## Formation energy, mean nearest-neighbour distance and minimum direct gap of crystals of three elements

Calculated formation energy, mean nearest-neighbour distance and minimum direct gap are tabulated for 12 crystals of three elements. Calculations were done with HSE06 in the unnamed plane-wave code. No calculation was needed for the mean atomic mass, which follows directly from the formula.

| crystal | formation energy (eV/atom) | mean atomic mass (u) | mean nearest-neighbour distance (Å) | minimum direct gap (eV) |
|---|---|---|---|---|
| SnPb6Se7 (R-3m) | −0.576 | 136.8 | 3.070 | 0.6 |
| YCuTe2 (I-42d) | −0.922 | 101.9 | 2.732 | 2.2 |
| InAgSe2 (I-42d) | −0.552 | 95.2 | 2.622 | 1.0 |
| ScInSe2 (R3m) | −1.340 | 79.4 | 2.852 | 1.9 |
| InBiO3 (R3c) | −1.332 | 74.4 | 2.134 | 4.5 |
| SiPbP2 (I-42d) | −0.026 | 74.3 | 2.425 | 0.8 |
| BaTiS4 (C2/c) | −1.478 | 52.2 | 2.319 | 2.5 |
| Al2In3N5 (R3m) | −0.420 | 46.8 | 2.001 | 1.3 |
| MgGeS3 (R-3) | −0.698 | 38.6 | 2.407 | 2.1 |
| CuScO2 (R-3m) | −2.550 | 35.1 | 1.903 | 3.7 |
| WSi3O8 (Immm) | −2.338 | 33.0 | 1.793 | 1.5 |
| LiScO2 (R-3m) | −2.989 | 21.0 | 1.848 | 5.4 |

Where the minimum direct gap is larger, the formation energy is usually lower. Against this trend, the formation energy of YCuTe2 (−0.922 eV/atom) is higher than that of WSi3O8 (−2.338 eV/atom), even though the minimum direct gap of YCuTe2 (2.2 eV) is larger than that of WSi3O8 (1.5 eV). At −0.026 eV/atom, the formation energy of SiPbP2 is the highest in the table. The lowest is that of LiScO2, at −2.989 eV/atom.